Here we summarize r2SCAN calculations in VASP of the volume per atom and formation energy for 18 crystals of space group Immm. The column with the mean atomic mass needs no calculation, since it follows from the formula.

| crystal | mean atomic mass (u) | volume per atom (Å³) | formation energy (eV/atom) |
|---|---|---|---|
| RuSi3O8 | 26 | 8.527 | -2.414 |
| YCr2B6 | 29 | 9.114 | -0.538 |
| Ti2MoN3 | 39 | 9.704 | -1.420 |
| HfSiGe2O8 | 40 | 9.784 | -2.527 |
| Sc2InB2N5 | 30 | 10.038 | -0.152 |
| TaNb3Al4O16 | 34 | 10.310 | -3.111 |
| SiSn3O8 | 43 | 11.014 | -2.061 |
| NiCu2 | 62 | 11.067 | 0.038 |
| MgZn3F8 | 31 | 11.380 | -2.916 |
| Zr3SiO8 | 36 | 11.525 | -3.413 |
| CoNi2Si6 | 38 | 12.683 | -0.417 |
| Hf3GaN2 | 106 | 14.195 | -1.169 |
| La2TaN3O | 74 | 14.863 | -2.075 |
| AlMo3 | 79 | 15.397 | -0.112 |
| ReW3 | 184 | 15.675 | 0.026 |
| Hf2TeN2 | 103 | 18.993 | -1.721 |
| BiSbS3 | 85 | 25.400 | -0.031 |
| Ba3Al2Sn2 | 100 | 36.006 | -0.642 |

Of all the crystals listed, Ba3Al2Sn2 has the largest volume per atom (36.006 Å³) and RuSi3O8 the smallest (8.527 Å³). On the whole, a larger volume per atom goes with a higher mean atomic mass, but not in every case. Compare MgZn3F8 and HfSiGe2O8. The volume per atom is larger for MgZn3F8 (11.380 Å³ against 9.784 Å³), but the mean atomic mass of MgZn3F8 is lower (31 u against 40 u), contrary to the trend. Crystals that contain aluminium, 3 in this table, average 20.571 Å³ in volume per atom, while the others average 12.931 Å³. For AlMo3 and ReW3, the volume per atom hardly differs (15.397 Å³ against 15.675 Å³), whereas the mean atomic mass does (79 u against 184 u).